A table of electron affinity and mean nearest-neighbour distance for sheets that contain zirconium

Here we look at 8 sheets that contain zirconium. For each one, r2SCAN+D3(BJ) calculations in GPAW 26.7.0 gave the electron affinity and mean nearest-neighbour distance shown in the table.

| crystal | form | electron affinity (eV) | mean nearest-neighbour distance (Å) |
|---|---|---|---|
| Zr2TiSe6 | single layer | 5.355 | 2.618 |
| ZrS2 | 4 layers | 5.343 | 2.562 |
| ZrSn2S6 | 2 layers | 5.656 | 2.558 |
| Zr2Hf3S10 | single layer | 5.197 | 2.548 |
| ZrHfS4 | single layer | 5.203 | 2.547 |
| ZrSn3Se8 | single layer | 5.805 | 2.708 |
| ZrSeS | single layer | 5.166 | 2.596 |
| ZrPbBr6 | 2 layers | 4.221 | 2.684 |

The mean nearest-neighbour distance ranges from 2.547 Å for ZrHfS4 up to 2.708 Å for ZrSn3Se8. There is no clear tendency between electron affinity and mean nearest-neighbour distance among these crystals.